# Comparing crystals of three elements by mean nearest-neighbour distance, minimum optical phonon frequency and maximum zone-centre phonon frequency without LO shift

The table below lists the mean nearest-neighbour distance, minimum optical phonon frequency and maximum zone-centre phonon frequency without LO shift of 17 crystals of three elements, all calculated with PBEsol in VASP 6.6.1.

| crystal | mean nearest-neighbour distance (Å) | min. optical phonon at Γ (cm⁻¹) | max. phonon at Γ, no LO shift (cm⁻¹) |
|---|---|---|---|
| PbCN2 (R-3m) | 1.582 | 88 | 1927.0 |
| IrRuO4 (Cmmm) | 1.946 | 187 | 721.8 |
| RhIrO4 (Cmmm) | 1.948 | 156 | 758.3 |
| HfTi2C3 (I4/mmm) | 2.138 | 180 | 676.8 |
| LiInO2 (I4_1/amd) | 2.174 | 126 | 543.6 |
| CaLiN (Pnma) | 2.183 | 129 | 625.6 |
| Al2Se2S (Cm) | 2.332 | 51 | 424.3 |
| MnCdS2 (Cm) | 2.418 | 45 | 308.7 |
| Zn3BeTe4 (P3m1) | 2.554 | 34 | 461.6 |
| CsSrH3 (cubic perovskite) | 2.600 | 65 | 1059.8 |
| SrAg2Si2 (I4/mmm) | 2.631 | 91 | 404.6 |
| K3Cu3P2 (R-3m) | 2.652 | 81 | 375.4 |
| Cd3TeSe2 (Cmc2_1) | 2.668 | 30 | 188.1 |
| Sc2AsSe (R-3m) | 2.687 | 162 | 262.5 |
| Li2CdSi (Heusler) | 2.709 | 126 | 362.6 |
| In4Sb3As (P-4m2) | 2.763 | 36 | 195.4 |
| KScTe2 (R-3m) | 3.058 | 93 | 237.2 |

A larger mean nearest-neighbour distance tends to go with a lower maximum zone-centre phonon frequency without LO shift in this table. The comparison of CsSrH3 with LiInO2 goes against the trend. With 2.600 Å to 2.174 Å, CsSrH3 has the larger mean nearest-neighbour distance, but with 1059.8 cm⁻¹ to 543.6 cm⁻¹, its maximum zone-centre phonon frequency without LO shift is the higher of the two. KScTe2 has the largest mean nearest-neighbour distance in the table, 3.058 Å, and PbCN2 the smallest mean nearest-neighbour distance, 1.582 Å.